## Point defects in crystals that contain indium, computed change in volume per atom and distance to the site's neighbours

For 11 point defects in crystals that contain indium, the change in volume per atom and distance to the site's neighbours were calculated with r2SCAN using VASP. The results are collected in the following table.

\begin{tabular}{lrrrr}
\hline
crystal & crystal structure & defect & change in volume (\%) & mean distance to neighbours (Å) \\
\hline
InN & zinc blende & Ti-doped, cell of 32 atoms & -1.09 & 1.96 \\
In4As3P & Cm & 8.33\% Si & -0.14 & 2.58 \\
Ga2In2As3P & R3m & 16.7\% Ge & 0.00 & 2.61 \\
AlIn2Sb3 & P3m1 & 12.5\% Ge & -0.46 & 2.74 \\
CuInS2 & P-4m2 & 25\% Zn & -3.32 & 2.35 \\
InSb & Cmc2\_1 & 25\% Ti, +3.6\% biaxial strain in the (11-20) plane & -2.33 & 2.82 \\
Al7InP4N4 & Cm & 14.3\% Ge & 1.90 & 2.18 \\
GaIn2N3 & P3m1 & Zn-doped, cell of 24 atoms & -2.43 & 2.04 \\
InAgSe2 & I-42d & Ge-doped, cell of 32 atoms & -0.53 & 2.53 \\
InO & I4/mmm & 10\% Pb & 3.68 & 2.31 \\
InAgS2 & Pna2\_1 & Br-doped, cell of 32 atoms & 2.66 & 2.90 \\
\hline
\end{tabular}

Of the crystals in the table, Br-doped InAgS2 has the largest distance to the site's neighbours (2.90 Å) and Ti-doped InN the smallest (1.96 Å). For these crystals, knowing the distance to the site's neighbours gives little indication of the change in volume per atom.